# Crystals of space group C2/m compared by effective electron mass, density and effective hole mass

For 7 crystals of space group C2/m, the table gives the effective electron mass, density and effective hole mass that PBE calculations in VASP 6.6.1 yield.

| crystal | electron mass (mₑ) | density (g/cm³) | hole mass (mₑ) |
|---|---|---|---|
| Hf3SiO8 | 0.682 | 8.372 | 2.41 |
| HfSi3O8 | 0.764 | 5.931 | 1.58 |
| Sc5In2N7 | 0.406 | 5.471 | 0.49 |
| Sc5Ga2N7 | 0.341 | 4.947 | 0.42 |
| Cd2SeSO8 | 0.436 | 4.418 | 1.89 |
| Mg4ZnO5 | 0.317 | 4.152 | 1.25 |
| CsRbLi4Br6 | 0.364 | 3.422 | 0.98 |

When we move to crystals whose density is higher, the effective electron mass mostly becomes larger too. Hf3SiO8 runs against this tendency: its density is higher than that of HfSi3O8 (8.372 g/cm³ against 5.931 g/cm³), yet its effective electron mass is smaller (0.682 mₑ against 0.764 mₑ). Of all entries, Hf3SiO8 has the highest density, at 8.372 g/cm³, and CsRbLi4Br6 the lowest density, at 3.422 g/cm³.